Calculations with HSE06@PBE in GPAW 26.7.0 give the minimum direct gaps of 9 crystals that contain indium, collected in the table. All structures had been relaxed with r2SCAN prior to these calculations. The mean atomic mass requires no calculation, as the formula determines it.

| crystal | structure | mean atomic mass (u) | minimum direct gap (eV) |
|---|---|---|---|
| Li2AlInTe4 | I-4 | 83.3 | 2.6 |
| TaInPb2O6 | I4/m | 80.6 | 3.5 |
| Al5In3As8 | P3m1 | 67.4 | 1.3 |
| GaIn3P4 | Amm2 | 67.3 | 1.3 |
| Al2InAs2P | I-4m2 | 58.3 | 2.0 |
| In2O3 | C2/m | 55.5 | 2.5 |
| LaYIn2O6 | P3m1 | 55.3 | 2.9 |
| Al2Ga3InP6 | Cm | 47.0 | 2.1 |
| K2InBO4 | F-43m | 33.5 | 3.8 |

Averaged over the 4 crystals that contain oxygen, the minimum direct gap is 3.2 eV. The remaining crystals average 1.9 eV. No consistent trend connects the mean atomic mass with the minimum direct gap here.